### Volume per atom and density of crystals that contain germanium

The rows hold 7 crystals that contain germanium. Their volume per atom and density are calculated values, obtained with PBEsol in GPAW. Mean atomic mass comes from the formula alone, not from the calculations.

\begin{tabular}{lrrrr}
\hline
crystal & structure & volume per atom (Å³) & mean atomic mass (u) & density (g/cm³) \\
\hline
MgNi4Ge & P-6m2 & 11.73 & 55 & 7.823 \\
Hf3Si2GeN8 & Pm & 13.81 & 55 & 6.669 \\
ZrFe6SiGe5 & P-6m2 & 12.92 & 63 & 8.081 \\
Si3GeSn4 & Pmm2 & 27.21 & 79 & 4.819 \\
GeSnTeS & P4/mmm & 25.31 & 88 & 5.756 \\
In2GeTe2S2 & Imm2 & 25.09 & 89 & 5.876 \\
TaSiGe & P3\_212 & 15.10 & 94 & 10.326 \\
\hline
\end{tabular}

Where the volume per atom is larger, the density is mostly lower. Compare TaSiGe with MgNi4Ge. The volume per atom is 15.10 Å³ for TaSiGe and 11.73 Å³ for MgNi4Ge. The density is 10.326 g/cm³ and 7.823 g/cm³. So TaSiGe has the larger volume per atom and yet the higher density. The density of TaSiGe exceeds that of MgNi4Ge, though TaSiGe has the larger volume per atom. Its atoms weigh 94 u on average, against 55 u. Since density is mean atomic mass divided by volume per atom, that is the whole reason. Si3GeSn4 has the largest volume per atom in the table, 27.21 Å³. MgNi4Ge has the smallest volume per atom, 11.73 Å³.